### Results for point defects in crystals that contain nickel: change in volume per atom, distance to the site's neighbours and maximum atomic spin moment

The change in volume per atom, distance to the site's neighbours and maximum atomic spin moment of 11 point defects in crystals that contain nickel follow, all computed in the unnamed code with r2SCAN.

\begin{tabular}{lrrrrr}
\hline
crystal & crystal structure & defect & change in volume (\%) & mean distance to neighbours (Å) & max. spin moment of an atom (μB) \\
\hline
MnNiF6 & R-3 & Sn-doped, cell of 32 atoms & 3.186 & 1.964 & 2.7 \\
NiO & rock salt & 6.25\% Au & 2.741 & 2.295 & 1.7 \\
Co5Ni4 & I4/mmm & Au-doped, cell of 27 atoms & 2.566 & 2.560 & 2.0 \\
SrNi4O8 & R-3m & Pt-doped, cell of 26 atoms & 2.049 & 1.985 & 1.7 \\
Ni2Pt2Si3Ge & P4mm & Co-doped, −2\% biaxial strain in the (001) plane, cell of 32 atoms & 0.631 & 2.620 & 1.8 \\
MnNi4Pd2Pt & P4mm & Ag-doped, cell of 32 atoms & 0.244 & 2.680 & 3.8 \\
FeNi & P4/mmm & Cu-doped, cell of 32 atoms & -0.023 & 2.502 & 3.0 \\
Y2ZnNiO6 & R-3 & Al-doped, cell of 40 atoms & -0.997 & 1.909 & 0.4 \\
MnFeNi5Pt & Pmm2 & Cu-doped, cell of 32 atoms & -1.207 & 2.590 & 3.7 \\
NaNiO2 & C2/m & 25\% N & -1.816 & 1.907 & 0.8 \\
Ni3TeO6 & R3 & S-doped, cell of 40 atoms & -2.673 & 1.720 & 1.6 \\
\hline
\end{tabular}

As a rule, where the distance to the site's neighbours is larger, the maximum atomic spin moment is larger too. Exceptions exist, among them Co-doped Ni2Pt2Si3Ge and Cu-doped FeNi. The distance to the site's neighbours of Co-doped Ni2Pt2Si3Ge is larger (2.620 Å versus 2.502 Å), while its maximum atomic spin moment is smaller (1.8 μB versus 3.0 μB). A further exception involves NiO with 6.25% Au and Sn-doped MnNiF6. Of the two, NiO with 6.25% Au has the larger distance to the site's neighbours (2.295 Å versus 1.964 Å) and yet the smaller maximum atomic spin moment (1.7 μB versus 2.7 μB). The 3 crystals that contain manganese have a mean maximum atomic spin moment of 3.4 μB, the rest 1.6 μB.